# Computed formation energy, Young's modulus, lattice parameter a and elastic constant C11 of crystals of the CdI2 type

The following table reports calculated values of the formation energy, Young's modulus, lattice parameter a and elastic constant C11 for 8 crystals of the CdI2 type, obtained at the r2SCAN+D3(BJ) level in GPAW.

```
crystal  formation energy (eV/atom)  Young's modulus (GPa)  a (Å)  C11 (GPa)
ZrS2                          -1.90                   65.4   3.67        145
ZrSe2                         -1.59                   59.8   3.78        119
HfSe2                         -1.56                   60.0   3.75        127
TiSe2                         -1.30                   65.9   3.54        122
TaS2                          -1.27                   84.6   3.36        181
TiTe2                         -0.83                   55.8   3.77         86
SnSe2                         -0.45                   50.1   3.82        112
PtSe2                         -0.44                   78.2   3.73        184
```

At one end of the range of Young's moduli stands TaS2 with 84.6 GPa, at the other SnSe2 with 50.1 GPa. On the whole, the lattice parameter a and the Young's modulus move in opposite directions: where the lattice parameter a is larger, the Young's modulus is usually lower. A counterexample is provided by ZrSe2, whose lattice parameter a is larger than that of TiTe2 (3.78 Å against 3.77 Å) while its Young's modulus is higher (59.8 GPa against 55.8 GPa). No monotonic trend in the Young's modulus appears along TiSe2 65.9 GPa, ZrSe2 59.8 GPa, HfSe2 60.0 GPa, a series in which only one element moves down its group.